## Crystals of space group Cm: bulk modulus, minimum optical phonon frequency, Young's modulus and formation energy

Calculations with PET-OMAD-S, run in UPET 0.3.1, supplied the bulk modulus, minimum optical phonon frequency, Young's modulus and formation energy of the 15 crystals of space group Cm collected in the table below.

```json
[
  {"crystal": "Ge2Pb2C", "bulk modulus (GPa)": 31.34, "min. optical phonon at Γ (cm⁻¹)": 19.54, "Young's modulus (GPa)": 28, "formation energy (eV/atom)": 0.59},
  {"crystal": "Mg6Se5S", "bulk modulus (GPa)": 47.70, "min. optical phonon at Γ (cm⁻¹)": 44.12, "Young's modulus (GPa)": 34, "formation energy (eV/atom)": -1.25},
  {"crystal": "ZnCdHgTe3", "bulk modulus (GPa)": 42.88, "min. optical phonon at Γ (cm⁻¹)": 26.70, "Young's modulus (GPa)": 41, "formation energy (eV/atom)": -0.30},
  {"crystal": "BiSb3Te4Se2", "bulk modulus (GPa)": 30.88, "min. optical phonon at Γ (cm⁻¹)": 37.25, "Young's modulus (GPa)": 43, "formation energy (eV/atom)": -0.19},
  {"crystal": "Ga2InBi2As", "bulk modulus (GPa)": 43.10, "min. optical phonon at Γ (cm⁻¹)": 29.80, "Young's modulus (GPa)": 49, "formation energy (eV/atom)": -0.02},
  {"crystal": "Ge2SnS3", "bulk modulus (GPa)": 41.39, "min. optical phonon at Γ (cm⁻¹)": 71.69, "Young's modulus (GPa)": 56, "formation energy (eV/atom)": -0.33},
  {"crystal": "Ga3In3Sb5P", "bulk modulus (GPa)": 47.61, "min. optical phonon at Γ (cm⁻¹)": 33.42, "Young's modulus (GPa)": 60, "formation energy (eV/atom)": -0.11},
  {"crystal": "Al2Ga2InSb5", "bulk modulus (GPa)": 47.87, "min. optical phonon at Γ (cm⁻¹)": 40.53, "Young's modulus (GPa)": 64, "formation energy (eV/atom)": -0.11},
  {"crystal": "Al8In2Sb5P5", "bulk modulus (GPa)": 60.75, "min. optical phonon at Γ (cm⁻¹)": 35.31, "Young's modulus (GPa)": 76, "formation energy (eV/atom)": -0.25},
  {"crystal": "Al3Ga2Sb3As2", "bulk modulus (GPa)": 54.09, "min. optical phonon at Γ (cm⁻¹)": 49.82, "Young's modulus (GPa)": 77, "formation energy (eV/atom)": -0.20},
  {"crystal": "Ge11Sn3", "bulk modulus (GPa)": 56.19, "min. optical phonon at Γ (cm⁻¹)": 44.53, "Young's modulus (GPa)": 77, "formation energy (eV/atom)": 0.03},
  {"crystal": "Si4GeSn", "bulk modulus (GPa)": 72.51, "min. optical phonon at Γ (cm⁻¹)": 72.90, "Young's modulus (GPa)": 97, "formation energy (eV/atom)": 0.06},
  {"crystal": "SiGe9", "bulk modulus (GPa)": 66.69, "min. optical phonon at Γ (cm⁻¹)": 69.62, "Young's modulus (GPa)": 102, "formation energy (eV/atom)": 0.00},
  {"crystal": "Ge3C", "bulk modulus (GPa)": 100.71, "min. optical phonon at Γ (cm⁻¹)": 59.22, "Young's modulus (GPa)": 147, "formation energy (eV/atom)": 0.48},
  {"crystal": "TiTa5Si3C3", "bulk modulus (GPa)": 198.40, "min. optical phonon at Γ (cm⁻¹)": 81.80, "Young's modulus (GPa)": 193, "formation energy (eV/atom)": -0.47}
]
```

Knowing the formation energy of a crystal here says little about its Young's modulus, as the two do not follow each other in any clear way. Among the 6 entries that contain germanium, the mean formation energy is 0.14 eV/atom, while for the others it is -0.32 eV/atom. Of all the crystals listed, Ge2Pb2C has the highest formation energy, namely 0.59 eV/atom, and Mg6Se5S the lowest, namely -1.25 eV/atom.